**Band gaps of crystals of space group R3m that contain oxygen from calculation**

Calculations with PBE in Quantum ESPRESSO supply the band gaps of the 16 crystals of space group R3m that contain oxygen gathered in the following table. The crystal structures had been relaxed with PBEsol before these calculations. Unlike the other columns, the mean atomic mass comes from the formula, not from the calculations.

| crystal | mean atomic mass (u) | band gap (eV) |
|---|---|---|
| ZrHfPb2O6 | 78.0 | 3.086 |
| CoPdSeO | 65.1 | 0.000 |
| NaLiNb2O6 | 31.2 | 2.584 |
| CoPdTeO | 77.2 | 0.000 |
| Na2Li2TeO | 33.9 | 1.006 |
| BiFeO3 | 62.6 | 0.000 |
| BaPbO3 | 78.5 | 0.000 |
| ZrHf2NbO8 | 55.8 | 0.000 |
| Na2Li2SeO | 25.8 | 1.697 |
| ScZnInO4 | 41.3 | 1.917 |
| NaHO | 13.3 | 3.535 |
| NaLiTa3MnO8 | 54.0 | 0.196 |
| Na2Li2SO | 18.0 | 2.351 |
| NaNbO3 | 32.8 | 2.321 |
| AlInCd3O6 | 52.3 | 0.145 |
| Zn3AlInO6 | 39.4 | 1.414 |

Broadly, the mean atomic mass and the band gap move in opposite directions, with some exceptions. Against this tendency, ZrHfPb2O6 has a higher mean atomic mass than Na2Li2TeO (78.0 u against 33.9 u) but a larger band gap (3.086 eV against 1.006 eV). Although ZrHfPb2O6 and CoPdTeO are almost alike in mean atomic mass, at 78.0 u and 77.2 u, their band gaps of 3.086 eV and 0.000 eV are clearly apart. Measured band gaps are usually larger than those calculated with PBE. Calculations of this kind do not show whether all of these crystals can be made, and some of them exist only on paper.